Calculated volume per atom and formation energy of crystals of space group P2_1

In the table, 19 crystals of space group P2_1 are listed together with their volume per atom and formation energy, obtained from PBE+U calculations performed in VASP. Unlike the other columns, the mean atomic mass is obtained directly from the composition.

```
crystal,volume per atom (Å³),formation energy (eV/atom),mean atomic mass (u)
HfCrF7,14.80,-3.56,40.39
Sr2FeCoF9,14.35,-3.31,35.46
RbKVF6,17.07,-3.17,32.17
Sr2MnAl3O8,14.30,-3.14,31.37
Sr2Al3FeO8,14.58,-3.12,31.43
LiVOF3,12.47,-3.00,21.81
Ba2Al3NiO8,15.49,-2.97,38.74
LiCrOF3,11.85,-2.70,21.99
BaSrV4O8,16.49,-2.62,39.77
Sr2MnGa3O8,14.96,-2.52,40.52
HfNi2O4,11.75,-2.34,51.41
V2Cr3O8,11.45,-2.33,29.68
Sr2MnIn3O8,15.36,-2.25,50.19
NbVBi3O9,13.80,-2.22,65.34
Li2V2NiO7,15.77,-2.15,23.87
SrPrCo3O7,14.42,-2.15,43.11
CsCrW2O7,14.88,-2.12,60.42
CoAgP2O7,13.23,-2.06,30.98
CrFe2Pb3O8,13.76,-1.61,65.23
```

Within this set, the formation energy cannot be inferred from the volume per atom in any clear way. The calculations do not establish that every crystal listed can be made. Some of them are purely hypothetical.